**Computed band gaps for a set of crystals of space group Pnnm**

For 12 crystals of space group Pnnm, the band gaps given below were obtained from HSE06 calculations performed with VASP. All structures used here were relaxed beforehand with PBE. The mean atomic mass is not a calculated quantity but follows directly from the chemical formula.

| crystal | mean atomic mass (u) | band gap (eV) |
|---|---|---|
| RuAs2 | 83.64 | 1.05 |
| AlGaCu2O4 | 35.97 | 2.79 |
| RuSb2 | 114.86 | 0.57 |
| RuSe2 | 86.34 | 1.36 |
| FeP2 | 39.26 | 1.74 |
| La4S3N2 | 75.54 | 2.00 |
| La4N2O3 | 70.18 | 2.75 |
| AlInCu2O4 | 41.61 | 2.35 |
| La4Te3N2 | 107.38 | 1.30 |
| La4Se3N2 | 91.17 | 1.93 |
| CoTe2 | 104.71 | 0.00 |
| InS | 73.44 | 2.30 |

The band gap is largest for AlGaCu2O4 (2.79 eV) and smallest for CoTe2 (0.00 eV). For most of the crystals, a larger band gap goes together with a lower mean atomic mass. One departure from the trend involves InS and FeP2: InS has the larger band gap of the two (2.30 eV versus 1.74 eV) but the higher mean atomic mass (73.44 u versus 39.26 u). The band gap of AlGaCu2O4 (2.79 eV) is close to that of La4N2O3 (2.75 eV), whereas the mean atomic mass is clearly different, 35.97 u against 70.18 u. For the 3 crystals that contain oxygen, the mean band gap amounts to 2.63 eV. The remaining crystals average 1.36 eV. Along the series La4S3N2 2.00 eV, La4Se3N2 1.93 eV, La4Te3N2 1.30 eV, in which a single element is replaced by its heavier congener, the band gap falls monotonically.